# Density, maximum zone-centre phonon frequency without LO shift and volume per atom in a set of crystals that contain strontium

The table lists 13 crystals that contain strontium with their density, maximum zone-centre phonon frequency without LO shift and volume per atom, calculated with SevenNet-0 in SevenNet.

| crystal | density (g/cm³) | max. phonon at Γ, no LO shift (cm⁻¹) | volume per atom (Å³) |
|---|---|---|---|
| SrCa6Si (P4/mmm) | 2.0 | 174.5 | 36.497 |
| Sr2MgSb2 (Cmc2_1) | 4.2 | 216.3 | 34.661 |
| Sr3Sc2ZrO9 (P-3m1) | 4.5 | 722.0 | 14.382 |
| Sr2Zr2Se3O3 (Pmmm) | 4.9 | 804.3 | 21.788 |
| SrMoTeO6 (P312) | 5.0 | 621.2 | 15.021 |
| Sr2SnO4 (I4/mmm) | 5.5 | 640.6 | 15.395 |
| Sr4RuSbO8 (C2/m) | 5.6 | 630.6 | 14.884 |
| SrTi2PbO6 (P4mm) | 6.4 | 770.2 | 12.565 |
| Sr2PbO3 (Immm) | 6.5 | 452.9 | 18.391 |
| Sr2HfCrO6 (Fm-3m) | 6.5 | 751.3 | 12.800 |
| Sr2HfRuO6 (C2/m) | 6.9 | 753.3 | 13.235 |
| SrRu2As2 (I4/mmm) | 7.3 | 217.5 | 20.125 |
| Sr2HfPbO6 (Amm2) | 7.3 | 724.6 | 15.009 |

Comparing any two crystals, the one with the larger volume per atom usually has the lower maximum zone-centre phonon frequency without LO shift. The tendency does not hold for Sr2Zr2Se3O3 and Sr4RuSbO8. Although Sr2Zr2Se3O3 has the larger volume per atom, 21.788 Å³ compared with 14.884 Å³, its maximum zone-centre phonon frequency without LO shift of 804.3 cm⁻¹ is higher than the 630.6 cm⁻¹ of Sr4RuSbO8. The 10 crystals that contain oxygen have a mean maximum zone-centre phonon frequency without LO shift of 687.1 cm⁻¹, the others one of 202.8 cm⁻¹.